Calculated electron affinity, mean nearest-neighbour distance and minimum direct gap of films with (11-20) faces

We calculated the electron affinity, mean nearest-neighbour distance and minimum direct gap of 19 films with (11-20) faces with WC as implemented in SIESTA, and the values are collected in the table.

```json
[
  {"crystal": "Ge4SnTe4S(11-20)", "crystal structure": "R3m", "film": "8.4 Å", "electron affinity (eV)": 4.0, "mean nearest-neighbour distance (Å)": 2.730, "minimum direct gap (eV)": 0.8},
  {"crystal": "Sn2SbCl(11-20)", "crystal structure": "R-3m", "film": "4.5 Å", "electron affinity (eV)": 4.1, "mean nearest-neighbour distance (Å)": 2.812, "minimum direct gap (eV)": 0.2},
  {"crystal": "CdZnS2(11-20)", "crystal structure": "P3m1", "film": "7.9 Å", "electron affinity (eV)": 3.7, "mean nearest-neighbour distance (Å)": 2.350, "minimum direct gap (eV)": 2.4},
  {"crystal": "LuScBiSb(11-20)", "crystal structure": "R3m", "film": "4.3 Å", "electron affinity (eV)": 3.8, "mean nearest-neighbour distance (Å)": 2.849, "minimum direct gap (eV)": 0.8},
  {"crystal": "In2SbAs(11-20)", "crystal structure": "R3m", "film": "6.7 Å", "electron affinity (eV)": 4.4, "mean nearest-neighbour distance (Å)": 2.704, "minimum direct gap (eV)": 0.6},
  {"crystal": "MgGeSb2(11-20)", "crystal structure": "P3m1", "film": "4.4 Å", "electron affinity (eV)": 4.2, "mean nearest-neighbour distance (Å)": 2.626, "minimum direct gap (eV)": 0.9},
  {"crystal": "Mg2Zn2SeS3(11-20)", "crystal structure": "P3m1", "film": "3.9 Å", "electron affinity (eV)": 3.1, "mean nearest-neighbour distance (Å)": 2.345, "minimum direct gap (eV)": 3.1},
  {"crystal": "SnPbSeS(11-20)", "crystal structure": "R3m", "film": "6.3 Å", "electron affinity (eV)": 3.9, "mean nearest-neighbour distance (Å)": 2.680, "minimum direct gap (eV)": 0.7},
  {"crystal": "Zn2TeS(11-20)", "crystal structure": "R3m", "film": "6.1 Å", "electron affinity (eV)": 3.7, "mean nearest-neighbour distance (Å)": 2.386, "minimum direct gap (eV)": 2.0},
  {"crystal": "InBP2(11-20)", "crystal structure": "R3m", "film": "7.4 Å", "electron affinity (eV)": 4.4, "mean nearest-neighbour distance (Å)": 2.106, "minimum direct gap (eV)": 0.8},
  {"crystal": "AlInAs2(11-20)", "crystal structure": "R3m", "film": "6.3 Å", "electron affinity (eV)": 4.7, "mean nearest-neighbour distance (Å)": 2.511, "minimum direct gap (eV)": 0.6},
  {"crystal": "GaInAsP(11-20)", "crystal structure": "R3m", "film": "6.1 Å", "electron affinity (eV)": 4.7, "mean nearest-neighbour distance (Å)": 2.455, "minimum direct gap (eV)": 0.6},
  {"crystal": "LaOF(11-20)", "crystal structure": "R-3m", "film": "6.0 Å", "electron affinity (eV)": 0.4, "mean nearest-neighbour distance (Å)": 2.392, "minimum direct gap (eV)": 4.0},
  {"crystal": "In2PN(11-20)", "crystal structure": "P3m1", "film": "5.8 Å", "electron affinity (eV)": 4.5, "mean nearest-neighbour distance (Å)": 2.235, "minimum direct gap (eV)": 0.7},
  {"crystal": "ZnSnTeC(11-20)", "crystal structure": "R3m", "film": "3.8 Å", "electron affinity (eV)": 3.8, "mean nearest-neighbour distance (Å)": 2.158, "minimum direct gap (eV)": 1.5},
  {"crystal": "LuF3(11-20)", "crystal structure": "P-3m1", "film": "3.9 Å", "electron affinity (eV)": 1.9, "mean nearest-neighbour distance (Å)": 2.138, "minimum direct gap (eV)": 7.1},
  {"crystal": "Li2ZnCdP2(11-20)", "crystal structure": "R3m", "film": "4.2 Å", "electron affinity (eV)": 2.5, "mean nearest-neighbour distance (Å)": 2.454, "minimum direct gap (eV)": 1.6},
  {"crystal": "ZnCdTeSe(11-20)", "crystal structure": "R3m", "film": "4.4 Å", "electron affinity (eV)": 3.2, "mean nearest-neighbour distance (Å)": 2.507, "minimum direct gap (eV)": 2.3},
  {"crystal": "Si7C(11-20)", "crystal structure": "P3m1", "film": "3.6 Å", "electron affinity (eV)": 4.3, "mean nearest-neighbour distance (Å)": 2.121, "minimum direct gap (eV)": 0.7}
]
```

The minimum direct gap ranged from 0.2 eV for Sn2SbCl(11-20) to 7.1 eV for LuF3(11-20). In most cases, a larger minimum direct gap was accompanied by a smaller electron affinity. An exception was In2PN(11-20), whose minimum direct gap of 0.7 eV exceeded the 0.2 eV of Sn2SbCl(11-20), while its electron affinity of 4.5 eV was larger than the 4.1 eV of Sn2SbCl(11-20).